For 10 crystals of space group Pm-3m I give here the effective hole mass and formation energy. The values come from my own calculations with PBEsol, run in VASP.

<table>
<tr><th>crystal</th><th>hole mass (mₑ)</th><th>formation energy (eV/atom)</th></tr>
<tr><td>Rb3KH4</td><td>0.8</td><td>-0.1901</td></tr>
<tr><td>Li12Bi3Sb</td><td>0.2</td><td>-0.5898</td></tr>
<tr><td>Li12BiSb3</td><td>0.3</td><td>-0.6316</td></tr>
<tr><td>SrPb3Te4</td><td>0.1</td><td>-0.7014</td></tr>
<tr><td>RbLi3I4</td><td>0.7</td><td>-1.2856</td></tr>
<tr><td>Ba3GeS4</td><td>0.5</td><td>-1.4922</td></tr>
<tr><td>K3NaI4</td><td>0.9</td><td>-1.5496</td></tr>
<tr><td>Sr3PbSe4</td><td>0.1</td><td>-1.6851</td></tr>
<tr><td>Sr4Te3S</td><td>0.3</td><td>-1.7793</td></tr>
<tr><td>Ca3MgSe4</td><td>0.3</td><td>-1.8097</td></tr>
</table>

In this table the formation energy and the effective hole mass show no clear relation. The 3 crystals that contain strontium have a mean effective hole mass of 0.2 mₑ. The others average 0.5 mₑ.